### Calculated mean nearest-neighbour distance and density, crystals of three elements

Below: mean nearest-neighbour distance and density for 9 crystals of three elements, as calculated with r2SCAN in VASP. The mean atomic mass was added from the formula and did not come from the calculations.

| crystal | structure | mean nearest-neighbour distance (Å) | density (g/cm³) | mean atomic mass (u) |
|---|---|---|---|---|
| Si5Ge2C3 | Imm2 | 2.01 | 3.8 | 32.17 |
| Cd4TeSe3 | Pmm2 | 2.68 | 5.6 | 101.77 |
| Cd4SeS3 | Pm | 2.56 | 4.9 | 78.10 |
| Na3BiO4 | P2/c | 2.19 | 5.5 | 42.74 |
| B3As2N | P3m1 | 1.83 | 4.8 | 32.71 |
| CdZnS2 | Pmmm | 2.57 | 5.5 | 60.48 |
| SrCa2Te3 | C2/c | 3.21 | 4.4 | 91.76 |
| V12AlSn3 | Pmmm | 2.48 | 7.0 | 62.15 |
| CsNbSe3 | cubic perovskite | 2.79 | 5.6 | 92.55 |

Crystals with a larger mean nearest-neighbour distance mostly had a higher mean atomic mass as well. One case ran the other way: SrCa2Te3, with the larger mean nearest-neighbour distance (3.21 Å against 2.68 Å for Cd4TeSe3), had a mean atomic mass of 91.76 u, lower than the 101.77 u of Cd4TeSe3.